The table lists the longitudinal speed of sound, bulk modulus and elastic constant C33 of 17 crystals that contain hafnium, calculated with PET-OMat-S in UPET. Of the quantities in the table, the mean atomic mass alone is fixed by the formula and is not a calculated result.

```
crystal,structure,longitudinal speed of sound (km/s),bulk modulus (GPa),mean atomic mass (u),C33 (GPa)
ZrHfTi4N6,P3m1,7.9,254.48,45.44,423.98
HfTiVN3,I4mm,7.1,248.46,53.22,473.18
Hf2Ti2NbN5,I4mm,6.8,261.07,61.57,451.35
Zr2Hf2TiN5,R-3m,6.7,242.39,65.73,401.25
Hf2TiNb2N5,R3m,6.5,261.81,66.07,370.68
Hf2CoNi3Si4,P-4m2,5.6,176.45,70.43,260.43
HfTi5Ge4,P4/m,5.8,125.95,70.83,183.04
Hf3TiNb2N6,P-3m1,6.4,265.24,71.10,374.54
HfNb4C3,P6_3/mmc,5.8,197.58,73.27,330.92
HfTaNb2C4,R3m,6.9,275.18,74.16,463.54
Hf4NbC5,I4/mmm,6.4,242.40,86.69,520.46
Hf4NbN5,I4/mmm,5.9,261.49,87.69,500.40
HfTa2C3,I4/mmm,6.2,282.75,96.07,617.70
HfTaWC3,I4mm,6.1,290.84,96.55,617.02
Hf2Ta3N5,R-3m,5.3,286.64,96.99,338.37
Hf3Co3SiGe2,P-6,5.0,169.10,98.40,248.74
HfTiRu3,P4mm,4.9,178.83,105.91,264.23
```

A higher mean atomic mass is, for most entries, accompanied by a lower longitudinal speed of sound. The trend does not hold for Hf4NbC5 and Hf2CoNi3Si4. Although the mean atomic mass of Hf4NbC5, 86.69 u, is higher than that of Hf2CoNi3Si4, 70.43 u, the longitudinal speed of sound of Hf4NbC5 (6.4 km/s) is higher than that of Hf2CoNi3Si4 (5.6 km/s). The mean longitudinal speed of sound is 6.6 km/s for the 8 crystals that contain nitrogen and 5.9 km/s for all other crystals in the table. The highest longitudinal speed of sound in the table belongs to ZrHfTi4N6 (7.9 km/s), the lowest longitudinal speed of sound to HfTiRu3 (4.9 km/s).